## Computed shear modulus, volume per atom and bulk modulus for crystals of space group I4/mmm

What follows are the calculated shear modulus, volume per atom and bulk modulus of 12 crystals of space group I4/mmm. The method was PBEsol, and the program was VASP.

| crystal | shear modulus (GPa) | volume per atom (Å³) | bulk modulus (GPa) |
|---|---|---|---|
| Ti3C2N | 206.90 | 9.69 | 278.91 |
| Zr2TiC3 | 170.51 | 11.90 | 238.69 |
| TiV2N3 | 168.19 | 8.76 | 318.06 |
| Zr2Hf3N5 | 164.69 | 11.51 | 282.78 |
| NbP2 | 118.72 | 13.96 | 182.13 |
| Ti2RuMo2 | 110.97 | 14.82 | 222.22 |
| Sr2TiO4 | 80.10 | 13.44 | 138.00 |
| Al4CuW | 73.27 | 17.49 | 115.58 |
| Ti4Al3Cu | 62.26 | 15.23 | 124.32 |
| YAg2 | 33.25 | 20.47 | 87.92 |
| SnPb4Se5 | 30.21 | 27.98 | 53.74 |
| Rb | 0.96 | 86.02 | 3.00 |

Rb has the largest volume per atom in the table. The smallest belongs to TiV2N3. As a rule, the bulk modulus is lower where the volume per atom is larger. Ti2RuMo2 and Sr2TiO4 go against this tendency. Ti2RuMo2 has the larger volume per atom, 14.82 Å³ against 13.44 Å³. Yet its bulk modulus is higher, 222.22 GPa against 138.00 GPa.